## Computed band gaps for crystals that contain strontium

The band gaps below are computed values. We got them with PBE in GPAW, for 8 crystals that contain strontium. Before these runs, the structures had already been relaxed, using PBEsol. The mean atomic mass is here for reference. It's fixed by the formula, not computed.

| crystal | structure | band gap (eV) | mean atomic mass (u) |
|---|---|---|---|
| SrCa6Cd | P4/mmm | 0.00 | 55.1 |
| SrZn2SbAs | P3m1 | 0.00 | 83.0 |
| SrTi2PbO6 | I-42m | 1.90 | 48.7 |
| SrCa6Sn | P4/mmm | 0.00 | 55.8 |
| Ba2SrTi3O9 | Cmmm | 1.85 | 43.3 |
| SrHf2PbO6 | I-42m | 3.49 | 74.8 |
| SrHfO3 | cubic perovskite | 3.81 | 62.8 |
| Sr2Ag2SiGe | Pmm2 | 0.00 | 81.9 |

The band gap doesn't tell you much about the mean atomic mass here. They aren't related in any clear way. There are 4 crystals here that contain oxygen. On average their band gap is 2.76 eV, against 0.00 eV for the remaining ones.

Keep this in mind: some of these crystals exist only on paper. Calculations of this kind do not show which ones can be made.